# Density and volume per atom of crystals that contain titanium

We report the density and volume per atom of 17 crystals that contain titanium, calculated at the SevenNet-l3i5+D3(BJ) level with SevenNet. The mean atomic mass is not a calculated result but follows directly from the formula.

```
crystal                    mean atomic mass (u)  density (g/cm³)  volume per atom (Å³)
ZrTiI8 (C2)                                 115              5.1                 37.49
TiPbBr6 (P312)                               92              4.7                 32.62
TiSiO4 (P-6m2)                               23              1.9                 20.82
Ti2NiPtGe2 (P-4m2)                           82              8.6                 15.90
Zr2TiPb3O9 (Amm2)                            66              7.8                 14.12
Ba2HfTiO6 (Pmm2)                             60              7.1                 13.90
ZrTiPb2O6 (P4/mmm)                           65              8.0                 13.55
BaTiSnPbO6 (F-43m)                           61              7.6                 13.34
BaTi2PbO6 (Imm2)                             54              6.9                 12.85
PbTiO3 (cubic perovskite)                    61              8.2                 12.28
SrCaTi2O6 (P4/mmm)                           32              4.5                 11.76
CaTiO3 (cubic perovskite)                    27              3.9                 11.52
Hf2TiSiO8 (I-4m2)                            47              6.8                 11.47
Mg2TiO4 (P-3m1)                              23              3.4                 11.27
Mg2HfTiO6 (R3)                               37              5.7                 10.85
ZrTiGe2O8 (P-42m)                            34              5.5                 10.43
Ti3SiO8 (Cmmm)                               25              4.2                  9.82
```

At the two ends of the volume per atom range sit ZrTiI8, with 37.49 Å³, and Ti3SiO8, with 9.82 Å³. The volume per atom and the mean atomic mass broadly rise together: where the volume per atom is larger, the mean atomic mass is mostly higher. An exception appears for TiSiO4 and PbTiO3, where TiSiO4 has the larger volume per atom (20.82 Å³ against 12.28 Å³) but a lower mean atomic mass (23 u against 61 u). On average, the volume per atom is 12.71 Å³ for the 14 crystals that contain oxygen and 28.67 Å³ for the others.

Calculations of this kind do not show whether all of these crystals can be made, and some of them exist only on paper.